Crystals of the CsCl type: lattice parameter a and density

Using PBE in VASP, we calculated the lattice parameter a and density of 10 crystals of the CsCl type, and the results are listed below. The column for mean atomic mass is taken from the formula of each crystal, not from the calculations.

```
crystal,a (Å),mean atomic mass (u),density (g/cm³)
KCd,4.335,76,3.09
InAg,3.512,111,8.54
ZrTa,3.441,136,11.09
MnSb,3.363,88,7.71
TiBr,3.278,64,6.03
BeCd,3.108,61,6.72
CeC,3.104,76,8.45
TiOs,3.093,119,13.36
NiGe,2.977,66,8.25
NiO,2.583,37,7.19
```

In most cases, the crystals with a higher mean atomic mass also show a higher density. Exceptions exist. Take KCd: its mean atomic mass, 76 u, is higher than that of NiO, 37 u. Yet its density, 3.09 g/cm³, is lower than that of NiO, 7.19 g/cm³.

Why is KCd less dense than NiO when its atoms are heavier? Its volume per atom is 40.74 Å³, while that of NiO is 8.62 Å³. With density equal to mean atomic mass over volume per atom, the larger volume outweighs the extra mass. At the top end of the density range sits TiOs with 13.36 g/cm³, and at the bottom end sits KCd with 3.09 g/cm³.